**Calculated lattice parameter a and density of crystals with the cubic Laves structure**

The lattice parameter a and density of 16 crystals with the cubic Laves structure are shown below. They were computed with SIESTA 5.4.2 at the WC level. The mean atomic mass comes from the formula alone, not from the calculations.

| crystal | a (Å) | mean atomic mass (u) | density (g/cm³) |
|---|---|---|---|
| Li2La | 8.461 | 50.93 | 3.4 |
| Li2Lu | 8.035 | 62.95 | 4.8 |
| LaPt2 | 7.770 | 176.36 | 15.0 |
| HfTa2 | 7.759 | 180.13 | 15.4 |
| MgAg2 | 7.702 | 80.02 | 7.0 |
| TaNb2 | 7.593 | 122.25 | 11.1 |
| ScAl2 | 7.540 | 32.97 | 3.1 |
| HfMo2 | 7.518 | 123.46 | 11.6 |
| NaPt2 | 7.497 | 137.72 | 13.0 |
| CaRh2 | 7.475 | 81.97 | 7.8 |
| LiPt2 | 7.357 | 132.37 | 13.2 |
| HfV2 | 7.242 | 93.46 | 9.8 |
| HfZn2 | 7.201 | 103.08 | 11.0 |
| TaV2 | 7.073 | 94.28 | 10.6 |
| MgCu2 | 6.953 | 50.47 | 6.0 |
| Fe2Ni | 6.457 | 56.79 | 8.4 |

Knowing the mean atomic mass of a crystal in this table says little about its lattice parameter a. The table holds 3 crystals that contain lithium. The mean lattice parameter a is 7.951 Å for these and 7.368 Å for the rest. The smallest lattice parameter a is found for Fe2Ni, with 6.457 Å. The largest is found for Li2La, with 8.461 Å.